### Crystals of space group I2_12_12_1 that contain phosphorus: lattice parameter c, volume per atom and formation energy

For 7 crystals of space group I2_12_12_1 that contain phosphorus I give here the lattice parameter c, volume per atom and formation energy. The values come from my own calculations with LDA, run in CP2K. The column of mean atomic mass needs no calculation, since the formula fixes it.

<table>
<tr><th>crystal</th><th>c (Å)</th><th>volume per atom (Å³)</th><th>mean atomic mass (u)</th><th>formation energy (eV/atom)</th></tr>
<tr><td>AlBPN</td><td>9.246</td><td>10.9</td><td>21</td><td>−0.64</td></tr>
<tr><td>AlGaAsP</td><td>11.053</td><td>21.0</td><td>51</td><td>−0.46</td></tr>
<tr><td>MgSiAsP</td><td>10.379</td><td>21.6</td><td>40</td><td>−0.34</td></tr>
<tr><td>CdAsP</td><td>8.002</td><td>22.6</td><td>73</td><td>−0.04</td></tr>
<tr><td>MgGeAsP</td><td>10.762</td><td>22.7</td><td>51</td><td>−0.26</td></tr>
<tr><td>MgSnAsP</td><td>11.567</td><td>25.4</td><td>62</td><td>−0.28</td></tr>
<tr><td>MgPbAsP</td><td>11.876</td><td>26.5</td><td>84</td><td>−0.14</td></tr>
</table>

A higher formation energy mostly goes with a higher mean atomic mass in this table. The tendency does not hold for MgSiAsP and AlGaAsP: with −0.34 eV/atom the formation energy of MgSiAsP is higher than the −0.46 eV/atom of AlGaAsP, while the mean atomic mass of MgSiAsP, 40 u, is lower than that of AlGaAsP, 51 u.